Crystals that contain gallium: calculated mean nearest-neighbour distance and formation energy

For 16 crystals that contain gallium, the mean nearest-neighbour distance and formation energy were calculated with PBEsol using ABINIT, and the results are collected in the following table. Of the quantities in the table, the mean atomic mass is the one that follows from the formula rather than from a calculation.

```
crystal     structure  mean nearest-neighbour distance (Å)  formation energy (eV/atom)  mean atomic mass (u)
GaB2Sb3          P3m1                                2.323                      0.3472                    76
GaInAs2          P3m1                                2.517                     -0.2146                    84
Ga2Ir          P4/mmm                                2.561                     -0.2842                   111
Al2GaSbP2        P3m1                                2.410                     -0.3029                    51
Ga2CdTe4          I-4                                2.660                     -0.3270                   109
BaAlGa          P-6m2                                2.911                     -0.3432                    78
BaGaCuP2        I-4m2                                2.603                     -0.6151                    67
Nb2GaC       P6_3/mmc                                2.330                     -0.6199                    67
Y2Ga3N5          Immm                                2.172                     -0.7263                    46
Sc3GaIn2N6       P2/m                                2.230                     -0.9702                    43
GaAl3N4          P3m1                                1.906                     -1.2904                    26
ScAl2GaN4        P3m1                                1.929                     -1.2970                    28
GaInO2           R-3m                                2.065                     -1.5047                    54
Ga2O3            Cmcm                                1.958                     -1.6808                    37
Zn2Al3GaO8       R-3m                                1.926                     -2.4970                    29
LuAlGa2O6          R3                                1.943                     -2.5944                    44
```

On the whole, the mean atomic mass follows the formation energy, with crystals of higher formation energy mostly showing a higher mean atomic mass. Comparing GaAl3N4 with LuAlGa2O6 shows a departure from the tendency: GaAl3N4 has the higher formation energy (-1.2904 eV/atom versus -2.5944 eV/atom) but the lower mean atomic mass (26 u versus 44 u). Taking the 4 crystals that contain oxygen as one group, their mean formation energy comes to -2.0692 eV/atom, against -0.5536 eV/atom for all other crystals in the table.